# Calculated defect formation energy, maximum gap near the Fermi level and outward shift of the neighbours for point defects in crystals that contain niobium

The table below lists the calculated defect formation energy, maximum gap near the Fermi level and outward shift of the neighbours of 7 point defects in crystals that contain niobium. All values were obtained with r2SCAN in VASP 6.6.1.

\begin{tabular}{lrrrrr}
\hline
crystal & crystal structure & defect & defect formation energy (eV) & max. gap near the Fermi level (eV) & mean outward shift of neighbours (Å) \\
\hline
YNbO4 & P2\_1 & O vacancy (site 1 of 4), cell of 23 atoms & 5.823 & 2.96 & 0.079 \\
NbAlO4 & I-4m2 & Al-on-Nb antisite, cell of 30 atoms & 3.428 & 2.06 & -0.020 \\
NbFeSb & half-Heusler & Sb-on-Nb antisite, cell of 24 atoms & 1.940 & 0.79 & 0.021 \\
HfNb2O6 & P4\_2/mnm & Nb vacancy, cell of 35 atoms & 2.245 & 2.05 & 0.136 \\
Y2TaNbO8 & C2 & O vacancy (site 4 of 4), cell of 23 atoms & 6.710 & 2.84 & -0.134 \\
Ta3NbO10 & P1 & Ta vacancy (site 1 of 3), cell of 27 atoms & 14.405 & 1.95 & -0.259 \\
LiNbO3 & R3c & Nb-on-Li antisite, cell of 40 atoms & 2.817 & 2.94 & -0.001 \\
\hline
\end{tabular}

Among these crystals, the Nb vacancy in HfNb2O6 has the largest outward shift of the neighbours, at 0.136 Å, and the Ta vacancy in Ta3NbO10 the smallest, at -0.259 Å. As a rule, though not without exceptions, the defect formation energy falls as the outward shift of the neighbours rises. The tendency does not hold everywhere. For the O vacancy in YNbO4, the outward shift of the neighbours is 0.079 Å, above the -0.001 Å of the Nb-on-Li antisite in LiNbO3, but the defect formation energy of the O vacancy in YNbO4, 5.823 eV, is higher than that of the Nb-on-Li antisite in LiNbO3, 2.817 eV. The defects considered here are neutral, and their energies refer to atoms exchanged with the pure elements.